### Calculated maximum atomic spin moment and density of states near the Fermi level of films with (010) faces

For this numerical experiment the maximum atomic spin moment and density of states near the Fermi level of 12 films with (010) faces were calculated with PBEsol, using VASP, and the results are collected in the following table. As a preliminary step, the crystal structures had been relaxed with PBE, and these structures were then used unchanged.

```
crystal          crystal structure                     film  max. spin moment of an atom (μB)  DOS within 0.2 eV of the Fermi level (states/eV per atom)
TiPtSi2(010)                     –   7 Å, Ti at the surface                              0.00                                                      0.730
La2Ni2SiC3(010)                  –   9 Å, Si at the surface                              0.07                                                      0.600
CoPtSi2(010)                     –   7 Å, Co at the surface                              0.14                                                      0.621
Nb3V2Cr(010)                     –  14 Å, Cr at the surface                              0.67                                                      1.423
LaCeAl2Si2(010)               Imm2                    4.3 Å                              0.90                                                      1.627
CoNiCu(010)                   Imm2                    9.0 Å                              1.87                                                      1.284
Ti2CrN3(010)                  Immm                    4.2 Å                              2.43                                                      0.431
Fe3Co(010)                    Cmmm                    8.1 Å                              2.74                                                      0.914
FeNi(010)                   P4/mmm                    7.2 Å                              2.96                                                      1.284
Fe3CoNiPt(010)                Amm2                    7.4 Å                              3.01                                                      1.107
Fe3CoNiPd(010)                Amm2                    5.6 Å                              3.05                                                      1.131
MnFeCo2(010)                  Immm                    8.1 Å                              3.44                                                      1.014
```

Across this table, the density of states near the Fermi level and the maximum atomic spin moment show no clear relation to each other.